Point defects in crystals that contain nitrogen: maximum gap near the Fermi level and maximum shift of a host atom

Below are maximum gap near the Fermi level and maximum shift of a host atom of 11 point defects in crystals that contain nitrogen, all computed with PBEsol in the unnamed plane-wave code.

```
crystal,crystal structure,defect,max. gap near the Fermi level (eV),max. shift of a host atom (Å)
ScAlIn3N5,R3m,"O interstitial, cell of 31 atoms",0.6,0.60
YSc2In2N5,C2/m,"Sc-on-In antisite, cell of 30 atoms",1.3,0.09
AlGa6InN8,Pm,"N vacancy (site 8 of 8), cell of 31 atoms",1.5,0.12
Sc3InN4,Cmmm,"Sc vacancy (site 1 of 2), cell of 31 atoms",0.8,0.16
ScInN2,R-3m,"N vacancy, cell of 27 atoms",1.5,0.12
Al2GaInN4,P-42m,"Ga-on-In antisite, cell of 32 atoms",1.9,0.15
Y2ScGaN4,R3m,"O interstitial, cell of 33 atoms",0.6,0.49
Ge5SnN8,Pm,"N vacancy (site 7 of 8), cell of 27 atoms",0.3,0.24
Sc7AlN8,C2/m,"N vacancy (site 3 of 4), cell of 31 atoms",0.5,0.08
Sc3Ga2InN6,Cm,"Ga vacancy (site 2 of 2), cell of 23 atoms",1.5,0.19
Al2GaN3,Cmc2_1,"Al vacancy (site 1 of 2), cell of 47 atoms",2.5,0.20
```

Of all entries, the O interstitial in ScAlIn3N5 has the largest maximum shift of a host atom (0.60 Å) and the N vacancy in Sc7AlN8 the smallest (0.08 Å). Here maximum shift of a host atom says little about maximum gap near the Fermi level.